The work function, maximum atomic spin moment and density of states near the Fermi level of 12 films that contain palladium were calculated with r2SCAN in VASP, and the results are collected in the following table. Prior to these calculations, all structures were relaxed with PBE.

| crystal | crystal structure | film | work function (eV) | max. spin moment of an atom (μB) | DOS within 0.2 eV of the Fermi level (states/eV per atom) |
|---|---|---|---|---|---|
| CoNi3Pd2(010) | Amm2 | 7.5 Å | 4.757 | 2.181 | 1.072 |
| Ni3Pd2(100) | C2/m | 7.4 Å | 4.711 | 1.087 | 1.015 |
| CoNiPd(11-20) | P3m1 | 6.6 Å | 4.444 | 2.162 | 0.767 |
| MnCoPd2(110) | Pmmm | 6.7 Å | 4.568 | 4.217 | 0.567 |
| Fe2Ni2Pd(100) | – | 7 Å, Pd at the surface | 4.370 | 3.160 | 0.796 |
| Fe3Pd(111) | Cu3Au type | 6.5 Å | 4.698 | 3.115 | 1.062 |
| Ni3Au3Pd2(111) | – | 8 Å, Au at the surface | 5.286 | 0.853 | 0.816 |
| Co2Pd(11-20) | CdI2 type | 6.6 Å | 4.469 | 2.119 | 0.825 |
| FePd(11-20) | R-3m | 8.1 Å | 4.330 | 3.240 | 0.715 |
| Ni3Pd(111) | Cu3Au type | 4.2 Å | 4.983 | 0.836 | 1.172 |
| FePd3(111) | Cu3Au type | 9.0 Å | 4.918 | 3.532 | 0.640 |
| Ni2Pd(10-10) | CdI2 type | 6.9 Å | 4.701 | 0.939 | 1.054 |

Maximum atomic spin moment and density of states near the Fermi level are negatively correlated in this set: crystals whose maximum atomic spin moment is larger mostly have a lower density of states near the Fermi level. This does not apply to every pair. CoNi3Pd2(010) has a larger maximum atomic spin moment than Ni3Au3Pd2(111) (2.181 μB and 0.853 μB) and nevertheless a higher density of states near the Fermi level (1.072 states/eV per atom and 0.816 states/eV per atom). Although the maximum atomic spin moment of Fe2Ni2Pd(100), 3.160 μB, is almost equal to that of Fe3Pd(111), 3.115 μB, their densities of states near the Fermi level differ clearly, at 0.796 states/eV per atom and 1.062 states/eV per atom.